Runs in Quantum ESPRESSO 7.5 with BLYP gave the electron affinity, ionisation energy and band gap of the 9 single layers listed in the table. The crystal structures had been relaxed with PBEsol before these calculations.

| crystal | electron affinity (eV) | ionisation energy (eV) | band gap (eV) |
|---|---|---|---|
| SnO | 2.46 | 5.2 | 2.72 |
| GeSnO2 | 2.49 | 5.3 | 2.76 |
| GeO | 2.60 | 5.5 | 2.89 |
| WS2 | 3.51 | 5.5 | 1.94 |
| As2Te2Se | 3.74 | 4.6 | 0.89 |
| MoS2 | 3.89 | 5.7 | 1.80 |
| Sb2Te2Se | 3.95 | 4.7 | 0.73 |
| Bi2Te2Se | 4.18 | 5.1 | 0.95 |
| Sc2Te2Se | 4.66 | 4.9 | 0.21 |

The table showed a tendency for the band gap to be smaller in crystals whose electron affinity was larger. GeO and SnO were one exception. Although GeO had the larger electron affinity (2.60 eV, against 2.46 eV for SnO), its band gap of 2.89 eV was larger than the 2.72 eV of SnO.

The electron affinity was largest for Sc2Te2Se (4.66 eV) and smallest for SnO (2.46 eV). The 3 crystals that contain oxygen had a mean electron affinity of 2.52 eV. The others had a mean of 3.99 eV.